# Calculated values: mean nearest-neighbour distance, density and effective electron mass of crystals that contain nitrogen

For 10 crystals that contain nitrogen, the table gives the mean nearest-neighbour distance, density and effective electron mass as calculated with PBE+D3(BJ) in VASP.

| crystal | structure | mean nearest-neighbour distance (Å) | density (g/cm³) | electron mass (mₑ) |
|---|---|---|---|---|
| AlB3PN3 | Cm | 1.548 | 2.50 | 0.6 |
| ScB5N6 | R32 | 1.508 | 2.67 | 0.7 |
| AlBN2 | P-4m2 | 1.692 | 3.40 | 0.4 |
| Sr6AlGaN6 | P-6 | 2.167 | 4.42 | 0.2 |
| ZnSiN2 | R3m | 1.779 | 4.80 | 0.2 |
| InBAsN | P-6m2 | 2.013 | 4.88 | 0.2 |
| In2NCl | R3m | 2.473 | 5.19 | 0.4 |
| ZrBrN | R-3m | 2.390 | 5.52 | 0.8 |
| ZrHfI2N2 | R3m | 2.449 | 7.47 | 0.9 |
| HfBrN | R-3m | 2.370 | 8.28 | 1.0 |

The crystals with a larger mean nearest-neighbour distance mostly also have a higher density. One exception is In2NCl, whose mean nearest-neighbour distance (2.473 Å) is larger than that of HfBrN (2.370 Å) while its density (5.19 g/cm³) is lower than that of HfBrN (8.28 g/cm³). Among these crystals, HfBrN has the highest density, at 8.28 g/cm³, and AlB3PN3 the lowest density, at 2.50 g/cm³. For the 4 crystals that contain boron, the mean density is 3.36 g/cm³, compared with 5.95 g/cm³ for the rest. A pair with similar mean nearest-neighbour distance but clearly different density is ZrBrN (2.390 Å, 5.52 g/cm³) and HfBrN (2.370 Å, 8.28 g/cm³).